# Computed basal-plane phonon-limited resistivity at 300 K, density and electron–phonon coupling constant for crystals that contain rhenium

The table below lists the basal-plane phonon-limited resistivity at 300 K, density and electron–phonon coupling constant of 6 crystals that contain rhenium, all calculated with r2SCAN in the unnamed plane-wave code.

| crystal | basal-plane phonon-limited resistivity at 300 K (μΩ cm) | density (g/cm³) | electron–phonon coupling λ |
|---|---|---|---|
| ReO3 (ReO3 type) | 5.9 | 7.395 | 0.22 |
| ReB2 (P6_3/mmc) | 12.7 | 12.675 | 0.23 |
| TiTaRe2 (P4mm) | 9.7 | 15.925 | 0.29 |
| Pt3Re (I4/mmm) | 8.7 | 21.433 | 0.33 |
| TaRe2 (CdI2 type) | 13.7 | 19.524 | 0.82 |
| NbRe2 (I4/mmm) | 13.6 | 16.329 | 0.84 |

In most cases, the crystals with a higher density also show a larger electron–phonon coupling constant. Exceptions exist. Take Pt3Re: its density, 21.433 g/cm³, is higher than that of NbRe2, 16.329 g/cm³. Yet its electron–phonon coupling constant, 0.33, is smaller than that of NbRe2, 0.84.